### Films with (110) faces: band gap, ionisation energy and electron affinity

Using GPAW 26.7.0, the band gap, ionisation energy and electron affinity were calculated at the revPBE level for 10 films with (110) faces, and the values are summarised in the following table. The structures were not relaxed in this step but had already been optimised with PBEsol.

| crystal | crystal structure | film | band gap (eV) | ionisation energy (eV) | electron affinity (eV) |
|---|---|---|---|---|---|
| NiS2(110) | Pa-3 | 3.9 Å | 0.17 | 5.3 | 5.2 |
| WSnTe2S2(110) | Imm2 | 5.4 Å | 0.54 | 5.0 | 4.5 |
| GaP(110) | zinc blende | 9.6 Å | 1.04 | 5.2 | 4.2 |
| AgGaS2(110) | I-42d | 4.0 Å | 2.59 | 6.2 | 3.6 |
| CaYAsS(110) | P4/mmm | 5.7 Å | 0.75 | 4.0 | 3.3 |
| PbSe(110) | rock salt | 8.6 Å | 1.11 | 4.4 | 3.2 |
| AlN(110) | zinc blende | 10.8 Å | 2.66 | 5.5 | 2.8 |
| ZrO2(110) | I4_1/amd | 8.5 Å | 3.45 | 6.2 | 2.8 |
| NaCl(110) | rock salt | 4.0 Å | 4.61 | 6.4 | 1.8 |
| CsCl(110) | CsCl type | 17.3 Å | 4.44 | 5.3 | 0.9 |

Values of the band gap range from 0.17 eV for NiS2(110) to 4.61 eV for NaCl(110). A larger band gap is, on the whole, accompanied by a smaller electron affinity. The comparison of GaP(110) with CaYAsS(110) runs counter to this trend. Although GaP(110) has the larger band gap of the two (1.04 eV against 0.75 eV), its electron affinity is larger (4.2 eV against 3.3 eV). Separating the table into the 4 crystals that contain sulfur and the others gives mean band gaps of 1.01 eV and 2.89 eV respectively.